The following 9 point defects in crystals that contain calcium were calculated with PBEsol in VASP 6.6.1, and the table gives their density of states near the Fermi level, distance to the site's neighbours and change in volume per atom.

| crystal | crystal structure | defect | DOS within 0.4 eV of the Fermi level (states/eV per atom) | mean distance to neighbours (Å) | change in volume (%) |
|---|---|---|---|---|---|
| CaRh2 | cubic Laves | Mg-doped, cell of 24 atoms | 0.99 | 3.05 | -1.073 |
| SrCaMg4 | P6_3mc | 4.17% Cd | 0.69 | 3.06 | -0.874 |
| CaScPt4 | F-43m | Sr-doped, cell of 24 atoms | 0.68 | 3.19 | 0.836 |
| CaPd2Ge2 | I4/mmm | Hf-doped, cell of 25 atoms | 0.53 | 3.23 | -2.499 |
| CaSi2 | R-3m | 12.5% Sb, −1.2% biaxial strain in the (0001) plane | 0.33 | 2.59 | 2.051 |
| Ca2Cu6P5 | I4/mmm | 10% Te | 0.31 | 2.71 | 6.927 |
| Ca2Sc2P2C | P-6m2 | 25% Ge | 0.29 | 2.99 | 1.625 |
| CaIn2 | P6_3/mmc | 4.17% Ag | 0.24 | 3.15 | -0.507 |
| CaNiH3 | cubic perovskite | Pb-doped, cell of 40 atoms | 0.18 | 2.59 | 1.075 |

A larger change in volume per atom mostly goes with a smaller distance to the site's neighbours in this set. A counterexample is Sr-doped CaScPt4 against Mg-doped CaRh2: its change in volume per atom is larger (0.836 % against -1.073 %), but its distance to the site's neighbours of 3.19 Å is larger than the 3.05 Å of Mg-doped CaRh2. Of the crystals listed, Ca2Cu6P5 with 10% Te has the largest change in volume per atom, at 6.927 %, and Hf-doped CaPd2Ge2 the smallest, at -2.499 %.